Crystals of space group P4_2/mnm and their entropy at 298 K, Grüneisen parameter, heat capacity at 300 K and formation energy

Below are 6 crystals of space group P4_2/mnm. The columns give their entropy at 298 K, Grüneisen parameter, heat capacity at 300 K and formation energy. These values come from PBEsol calculations in VASP.

```
crystal  entropy at 298 K (J/(K·mol of atoms))  Grüneisen parameter at 300 K  isobaric heat capacity at 300 K (J/(K·mol of atoms))  formation energy (eV/atom)
GaP                                       27.0                           0.6                                                 21.99                      -0.319
AlAs                                      28.4                           0.4                                                 22.18                      -0.365
GaN                                       16.9                           0.8                                                 17.95                      -0.570
CdO                                       29.7                           0.0                                                 21.33                      -0.998
AlN                                       10.6                           0.7                                                 15.36                      -1.482
BeO                                        7.4                           0.9                                                 13.15                      -2.826
```

Crystals with a higher formation energy mostly have a higher heat capacity at 300 K as well. This is a tendency, not a strict rule. GaP and AlAs go against this tendency. GaP has the higher formation energy, -0.319 eV/atom against -0.365 eV/atom. Yet its heat capacity at 300 K is lower, 21.99 J/(K·mol of atoms) against 22.18 J/(K·mol of atoms). Of all crystals here, GaP has the highest formation energy. Its value is -0.319 eV/atom. The lowest formation energy is that of BeO, at -2.826 eV/atom.